Reading a table of change in volume per atom, substitution energy and density of states near the Fermi level for chlorine-doped crystals

Each row of the table is one of 15 chlorine-doped crystals, and the columns give the change in volume per atom, substitution energy and density of states near the Fermi level. These values were obtained by calculation with r2SCAN in the unnamed plane-wave code.

| crystal | crystal structure | defect | change in volume (%) | substitution energy (eV) | DOS within 0.4 eV of the Fermi level (states/eV per atom) |
|---|---|---|---|---|---|
| ZnCuO2 | P3m1 | Cl-doped, cell of 36 atoms | 3.6 | 0.572 | 0.60 |
| Pd3Se4 | I4_1/amd | Cl-doped, cell of 28 atoms | 0.1 | -0.069 | 0.51 |
| PdTe | NiAs type | Cl-doped, cell of 32 atoms | -0.6 | -0.098 | 0.51 |
| WC | Immm | Cl-doped, −1.5% biaxial strain in the (110) plane, cell of 32 atoms | 3.7 | 2.844 | 0.49 |
| MgPt5P | P4/mmm | Cl-doped, cell of 28 atoms | 1.6 | 4.632 | 0.42 |
| Cu3AsSe4 | I-42m | Cl-doped, cell of 32 atoms | 0.2 | -0.790 | 0.38 |
| Ti4TaAl2C3 | R3m | Cl-doped, cell of 40 atoms | 1.2 | 1.531 | 0.36 |
| Nb5C2N3 | P-6m2 | Cl-doped, cell of 40 atoms | 1.8 | -0.013 | 0.33 |
| TaWO4 | P-42_1m | Cl-doped, cell of 24 atoms | 3.8 | 3.582 | 0.32 |
| TiWC2 | R-3m | Cl-doped, cell of 52 atoms | 2.7 | 1.360 | 0.29 |
| Zr2CN | P4/mmm | Cl-doped, cell of 32 atoms | 2.7 | 1.603 | 0.29 |
| BaSrTa2O6 | P4/mmm | Cl-doped, cell of 40 atoms | 2.8 | 5.275 | 0.25 |
| Cu2GeS3 | Imm2 | Cl-doped, cell of 30 atoms | 2.0 | 0.453 | 0.21 |
| CuAsS | Pnma | Cl-doped, cell of 24 atoms | 1.8 | 0.346 | 0.20 |
| ZrB2 | P6/mmm | Cl-doped, cell of 24 atoms | 7.2 | 7.098 | 0.20 |

As a rough rule, crystals with a larger change in volume per atom also tend to have a higher substitution energy. The trend breaks for Cl-doped ZnCuO2 and Cl-doped MgPt5P: Cl-doped ZnCuO2 has a larger change in volume per atom (3.6 %, against 1.6 % for Cl-doped MgPt5P), but the substitution energy of Cl-doped ZnCuO2 is lower, at 0.572 eV against 4.632 eV. Start by finding the ends of the range. Cl-doped ZrB2 has the highest substitution energy in the table, 7.098 eV, and Cl-doped Cu3AsSe4 has the lowest substitution energy, -0.790 eV. These are neutral defects. Their energies are for exchanging atoms with the pure elements.